Transverse speed of sound and elastic constant C11 of crystals that contain indium

Here are 18 crystals that contain indium with their transverse speed of sound and elastic constant C11. Every value comes from a PBEsol calculation in the unnamed plane-wave code.

| crystal | structure | transverse speed of sound (km/s) | C11 (GPa) |
|---|---|---|---|
| MgGaInTe4 | I-4 | 1.70 | 40 |
| GaInCdTe4 | I-4 | 1.67 | 43 |
| GaInTe2 | I4/mcm | 1.69 | 44 |
| LiIn2BiSe2 | I-4m2 | 1.52 | 63 |
| LaIn | CsCl type | 1.76 | 65 |
| In5Bi2P3 | I-4m2 | 1.86 | 86 |
| GaIn6As7 | R3m | 2.22 | 98 |
| InSbAsN | P3m1 | 1.83 | 100 |
| InAg2BS4 | I-4 | 2.00 | 101 |
| InCuO2 | R-3m | 2.41 | 178 |
| ScIn3N4 | R3m | 2.84 | 228 |
| InPd7 | Fm-3m | 2.15 | 230 |
| InNi2Cu | P4/mmm | 2.72 | 232 |
| MgAlInO4 | R3m | 3.70 | 254 |
| Y3ScGa4In4N12 | P3m1 | 3.01 | 301 |
| Ba2TaInO6 | P4/mmm | 3.33 | 312 |
| ScAlGaInO6 | R3 | 4.02 | 345 |
| YScInN3 | P3m1 | 4.07 | 353 |

A higher transverse speed of sound usually comes with a higher elastic constant C11 here, with some exceptions. The trend fails for MgGaInTe4 and LiIn2BiSe2. MgGaInTe4 leads in transverse speed of sound, 1.70 km/s to 1.52 km/s, and yet its elastic constant C11 of 40 GPa is lower than the 63 GPa of LiIn2BiSe2. GaIn6As7 and InAg2BS4 break the trend too: GaIn6As7 has the higher transverse speed of sound, 2.22 km/s against 2.00 km/s, yet its elastic constant C11 is lower, 98 GPa against 101 GPa. Averaged over the 4 crystals that contain scandium, the transverse speed of sound is 3.48 km/s, against 2.18 km/s for the rest. The transverse speed of sound spans from LiIn2BiSe2, at 1.52 km/s, to YScInN3, at 4.07 km/s.